## Crystals that contain aluminium: formation energy and mean nearest-neighbour distance

The values of formation energy and mean nearest-neighbour distance in this table are calculated, not measured. They come from SevenNet-0 runs in SevenNet 0.13.0 for 7 crystals that contain aluminium. Mean atomic masses are taken from the formulas.

```
crystal,formation energy (eV/atom),mean nearest-neighbour distance (Å),mean atomic mass (u)
AlInSbAs (Pm),-0.236,2.603,84.6
PrAl2Ga2 (I4/mmm),-0.465,2.715,66.9
Al3InAs2P2 (Pm),-0.478,2.440,50.9
ZrAl2PbO6 (P4/mmm),-2.516,2.003,44.8
Al2CdS4 (I-4),-0.989,2.316,42.1
AlInO3 (R3m),-2.297,1.960,38.0
NaLiAl2O4 (C2/m),-2.647,2.007,18.5
```

- The formation energy is highest for AlInSbAs, with −0.236 eV/atom. It is lowest for NaLiAl2O4, with −2.647 eV/atom.
- Crystals with a higher mean atomic mass mostly have a higher formation energy as well. The tendency has exceptions.
- ZrAl2PbO6 has a higher mean atomic mass than Al2CdS4, at 44.8 u against 42.1 u. Yet its formation energy is lower, at −2.516 eV/atom against −0.989 eV/atom.
- Averaged over the 3 crystals that contain oxygen, the formation energy is −2.487 eV/atom. Averaged over all others, it is −0.542 eV/atom.

Calculations of this kind do not show whether all of these crystals can be made. Some exist only on paper.